The Debye temperature and bulk modulus listed here for 14 crystals of two elements are calculated values (SCAN, VASP).

```json
[
  {"crystal": "AlSb (wurtzite)", "elastic Debye temperature (K)": 295.4, "bulk modulus (GPa)": 56},
  {"crystal": "ZnO (zinc blende)", "elastic Debye temperature (K)": 454.4, "bulk modulus (GPa)": 159},
  {"crystal": "InN (rock salt)", "elastic Debye temperature (K)": 517.7, "bulk modulus (GPa)": 197},
  {"crystal": "InAs (zinc blende)", "elastic Debye temperature (K)": 236.2, "bulk modulus (GPa)": 58},
  {"crystal": "MgAg (CsCl type)", "elastic Debye temperature (K)": 314.4, "bulk modulus (GPa)": 78},
  {"crystal": "AlPd (CsCl type)", "elastic Debye temperature (K)": 399.1, "bulk modulus (GPa)": 178},
  {"crystal": "SnTe (rock salt)", "elastic Debye temperature (K)": 223.3, "bulk modulus (GPa)": 44},
  {"crystal": "TaC (rock salt)", "elastic Debye temperature (K)": 590.5, "bulk modulus (GPa)": 349},
  {"crystal": "VC (rock salt)", "elastic Debye temperature (K)": 1033.4, "bulk modulus (GPa)": 337},
  {"crystal": "AlAs (wurtzite)", "elastic Debye temperature (K)": 401.8, "bulk modulus (GPa)": 77},
  {"crystal": "GaAs (zinc blende)", "elastic Debye temperature (K)": 315.1, "bulk modulus (GPa)": 68},
  {"crystal": "ZrRu (CsCl type)", "elastic Debye temperature (K)": 410.2, "bulk modulus (GPa)": 196},
  {"crystal": "HfRu (CsCl type)", "elastic Debye temperature (K)": 368.6, "bulk modulus (GPa)": 217},
  {"crystal": "AlAs (zinc blende)", "elastic Debye temperature (K)": 409.3, "bulk modulus (GPa)": 77}
]
```

Crystals with a higher Debye temperature tend to have a higher bulk modulus. The tendency fails for ZnO compared with HfRu. Its Debye temperature is higher (454.4 K against 368.6 K), but its bulk modulus is lower (159 GPa against 217 GPa). Likewise, AlAs (zinc blende) has a higher Debye temperature than AlPd (409.3 K vs. 399.1 K), while its bulk modulus is lower (77 GPa vs. 178 GPa). Of all entries, TaC reaches the highest bulk modulus, 349 GPa, while SnTe has the lowest bulk modulus, 44 GPa. In the series AlAs (zinc blende) 77 GPa, GaAs 68 GPa, InAs 58 GPa, where one element moves down its group, the bulk modulus falls at each step. If the table is split, the 4 crystals that have the rock-salt structure come to a mean bulk modulus of 232 GPa, the rest to 116 GPa.